Calculated Fermi velocity and density of states near the Fermi level for crystals of space group R3m

Table of Fermi velocity and density of states near the Fermi level, calculated with PBEsol in FLEUR MaX-R8.1, covering 18 crystals of space group R3m. Before these runs the structures were relaxed with a different method, r2SCAN. The mean atomic mass needs no calculation beyond the formula.

```
crystal	mean Fermi velocity (×10⁵ m/s)	mean atomic mass (u)	DOS within 0.2 eV of the Fermi level (states/eV per atom)
Ti2SiN	5.34	34.46	0.32
TiMoCN	5.23	42.46	0.39
TiMoC	2.58	51.94	0.74
Ti2InN	2.59	56.14	0.58
BSbAsP	12.59	59.62	0.23
HfTiCN	6.45	63.09	0.31
FeNi2Pd	2.56	69.91	1.25
HfMoCN	5.21	75.11	0.39
TaNbSiC	4.83	78.49	0.67
In2AsN	3.77	79.64	0.18
TiTaC	3.56	80.28	0.69
BaNiCu2	4.65	80.78	0.57
PtGeTeS	8.23	106.84	0.52
Ta2GaC	5.42	110.91	0.35
ZrPbPI	2.28	114.07	0.64
GePb2C	5.58	124.76	0.25
BaNiIr2	1.10	145.12	1.02
HgPbTeSe	3.84	153.59	0.19
```

On the whole, crystals with a higher density of states near the Fermi level have a lower Fermi velocity, though not without exception. Compare PtGeTeS with In2AsN: PtGeTeS has the higher density of states near the Fermi level (0.52 states/eV per atom against 0.18 states/eV per atom) but the higher Fermi velocity (8.23 ×10⁵ m/s against 3.77 ×10⁵ m/s).

The same happens with Ta2GaC against HgPbTeSe. Ta2GaC shows the higher density of states near the Fermi level, 0.35 states/eV per atom to 0.19 states/eV per atom, while its Fermi velocity of 5.42 ×10⁵ m/s is higher than the 3.84 ×10⁵ m/s of HgPbTeSe. The highest density of states near the Fermi level in the table is that of FeNi2Pd (1.25 states/eV per atom), the lowest that of In2AsN (0.18 states/eV per atom).